For each of 10 sheets that contain sulfur, the table gives the ionisation energy and electron affinity, computed with HSE06@PBE using the GPAW 26.7.0 code. Each structure had first been relaxed with PBE+D3(BJ), a separate method from that used for the calculations themselves.

```
crystal                     form  ionisation energy (eV)  electron affinity (eV)
HgSO4                   2 layers                     8.4                     4.7
SnS2                    2 layers                     7.3                     5.0
ZrHf2S6             single layer                     6.9                     4.8
InS       turned 180°, S over In                     6.6                     4.5
Sn3Se4S2            single layer                     6.5                     5.0
GeS2                    4 layers                     6.3                     4.1
MoS2                    5 layers                     5.4                     4.0
Bi2Te2S                 2 layers                     5.2                     4.4
CaBiS2F             single layer                     5.1                     4.0
Sb4Te3S3                2 layers                     5.1                     4.4
```

A higher ionisation energy tends to go with a larger electron affinity in this table. The trend is not without exceptions. The ionisation energy of HgSO4 is higher than that of Sn3Se4S2, 8.4 eV compared with 6.5 eV, but the electron affinity of HgSO4 is smaller: 4.7 eV against 5.0 eV. The same thing happens with MoS2 and Sb4Te3S3, whose ionisation energies are 5.4 eV and 5.1 eV respectively. Despite the higher ionisation energy, MoS2 ends up with an electron affinity of 4.0 eV, which is smaller than the 4.4 eV of Sb4Te3S3.